Using SIESTA with LDA, we calculated the densities of states near the Fermi level of 9 crystals of space group P4/mmm. Here are the numbers. The crystal structures used here had been relaxed beforehand with PBEsol. We list the mean atomic mass for reference. It is taken from the formula rather than computed.

```
crystal,DOS within 0.2 eV of the Fermi level (states/eV per atom),mean atomic mass (u)
Fe4Co3Ni,1.07,57
MnFeNi6,0.83,58
Al4Ni3Pt,0.41,60
MnFeNi5Pd,0.85,64
Ba2HfNbO6,0.23,64
Al3Cu2Ir,0.35,67
ZrHfN2,0.30,74
HfNbPb2O6,0.36,78
CuAg,0.27,86
```

Crystals with a higher density of states near the Fermi level tend to have a lower mean atomic mass, though not in every case. One exception is HfNbPb2O6 compared with Ba2HfNbO6: HfNbPb2O6 has the higher density of states near the Fermi level of the two (0.36 states/eV per atom against 0.23 states/eV per atom), yet its mean atomic mass is higher (78 u against 64 u).